# Overview of the mean nearest-neighbour distance and formation energy of crystals of four elements

I computed the mean nearest-neighbour distance and formation energy of 8 crystals of four elements at the MACE-MPA-0 level with MACE, and the table below summarizes the values. Note on the mean atomic mass: it follows from the formula and does not depend on the calculations.

| crystal | structure | mean nearest-neighbour distance (Å) | formation energy (eV/atom) | mean atomic mass (u) |
|---|---|---|---|---|
| Hf2SiSnO8 | Cmm2 | 1.926 | -2.91 | 52.6 |
| La2ScGaO6 | P4/mmm | 2.128 | -3.13 | 48.8 |
| SrCaSn2O6 | I-42m | 2.166 | -2.36 | 46.1 |
| AlGaBP3 | Imm2 | 2.211 | -0.27 | 33.4 |
| LuY2ScO6 | P3m1 | 2.213 | -3.64 | 49.4 |
| CuAg2AsS4 | Ama2 | 2.314 | -0.04 | 60.3 |
| Si4Ge4Sn3Pb | Cm | 2.484 | 0.13 | 80.5 |
| Zn3HgTe2Se2 | Pm | 2.576 | -0.48 | 101.2 |

Of the crystals in the table, Zn3HgTe2Se2 has the largest mean nearest-neighbour distance (2.576 Å) and Hf2SiSnO8 the smallest (1.926 Å). There is a general tendency for the mean nearest-neighbour distance to be larger when the mean atomic mass is higher. For Hf2SiSnO8 and AlGaBP3, the trend is reversed: Hf2SiSnO8 has the higher mean atomic mass of the two (52.6 u and 33.4 u), but the mean nearest-neighbour distance of Hf2SiSnO8 (1.926 Å) is smaller than that of AlGaBP3 (2.211 Å).